The table reports electron affinity, ionisation energy and band gap for 9 sheets that contain selenium. These values were not measured but calculated, with LAK in VASP. The calculations were carried out on structures that had already been relaxed with PBE+D3(BJ).

| crystal | form | electron affinity (eV) | ionisation energy (eV) | band gap (eV) |
|---|---|---|---|---|
| ZrSn3Se8 | 2 layers | 5.60 | 6.367 | 0.8 |
| Hf2SnSe3S3 | 2 layers | 5.39 | 6.296 | 0.9 |
| GeSeS | 2 layers | 5.79 | 6.149 | 0.4 |
| ZrHfSe2S2 | 2 layers | 5.10 | 6.144 | 1.0 |
| GaSe | turned 180°, Se over Se | 3.42 | 5.888 | 2.5 |
| In2SeS | single layer | 3.59 | 5.853 | 2.3 |
| Bi2TeSe2 | parallel, Se over Te | 4.50 | 5.704 | 1.2 |
| Ga2TeSe | 2 layers | 4.03 | 5.631 | 1.6 |
| MoSe2 | 5 layers | 4.08 | 5.082 | 1.0 |

In most cases, the electron affinity is larger where the ionisation energy is higher. Counter to the trend, GaSe shows an electron affinity of 3.42 eV, which is smaller than the 4.08 eV found for MoSe2, even though GaSe has the higher ionisation energy (5.888 eV against 5.082 eV). Values of the ionisation energy range from 5.082 eV for MoSe2 to 6.367 eV for ZrSn3Se8.